Table of density of states near the Fermi level and net spin moment per atom for crystals of space group Pm

FLEUR was used with WC to calculate the density of states near the Fermi level and net spin moment per atom of the 8 crystals of space group Pm tabulated below. All structures were relaxed with PBEsol in an earlier step, and were not relaxed again for these calculations.

| crystal | DOS within 0.2 eV of the Fermi level (states/eV per atom) | net moment per atom (μB) |
|---|---|---|
| Fe3Pt5 | 0.9 | 1.2 |
| Fe3Co5 | 0.8 | 2.0 |
| Cr2BiSb3 | 0.6 | 0.7 |
| Fe2CoPtB4 | 0.5 | 0.1 |
| V2CoPtSi4 | 0.5 | 0.0 |
| Fe2CoNiB4 | 0.5 | 0.1 |
| CoPd4PtSi3 | 0.5 | 0.1 |
| NiPt2RuSi4 | 0.4 | 0.0 |

In most cases, the entries with a larger net spin moment per atom are also those with a higher density of states near the Fermi level. Fe3Co5 and Fe3Pt5 go against this tendency. The net spin moment per atom of Fe3Co5 is larger (2.0 μB compared with 1.2 μB), but its density of states near the Fermi level, at 0.8 states/eV per atom, is lower than the 0.9 states/eV per atom of Fe3Pt5. Splitting the table, the 3 crystals that contain silicon average 0.0 μB in net spin moment per atom, and the remainder 0.8 μB.